For 8 point defects in crystals that contain silicon, the density of states near the Fermi level, distance to the site's neighbours and change in volume per atom shown below come from calculations with r2SCAN+D3(BJ), run in the unnamed plane-wave code.

```
crystal  crystal structure                                                               defect  DOS within 0.4 eV of the Fermi level (states/eV per atom)  mean distance to neighbours (Å)  change in volume (%)
Si4GeC3              P-43m                                            P-doped, cell of 64 atoms                                                      0.052                            1.962                 −0.27
Si2GeC              Pmn2_1                                                                25% B                                                      0.065                            2.001                  2.33
TiSiGe                Fdd2                                                             12.5% Zr                                                      0.327                            2.781                  2.23
Ta4SiC3           P6_3/mmc                                                               25% As                                                      0.332                            2.636                  0.35
SiTe2            CdI2 type                                                             6.25% Al                                                      0.411                            2.762                  0.03
Ta2Si               I4/mcm                                           Hf-doped, cell of 24 atoms                                                      0.530                            3.021                  0.79
Ti2SiGe               Pmmm  Al-doped, −1.2% biaxial strain in the (100) plane, cell of 32 atoms                                                      0.570                            2.744                  0.39
Nb3Si                Pm-3n                                           Ga-doped, cell of 32 atoms                                                      1.016                            2.875                  0.51
```

Ga-doped Nb3Si tops the list for density of states near the Fermi level with 1.016 states/eV per atom, while P-doped Si4GeC3 comes last with 0.052 states/eV per atom. Where the distance to the site's neighbours is larger, the density of states near the Fermi level is mostly higher too. TiSiGe with 12.5% Zr and Al-doped Ti2SiGe go against this tendency. TiSiGe with 12.5% Zr has the larger distance to the site's neighbours (2.781 Å against 2.744 Å), yet its density of states near the Fermi level is lower than that of Al-doped Ti2SiGe: 0.327 states/eV per atom compared with 0.570 states/eV per atom. The 3 crystals that contain carbon have a mean density of states near the Fermi level of 0.150 states/eV per atom, the others one of 0.571 states/eV per atom.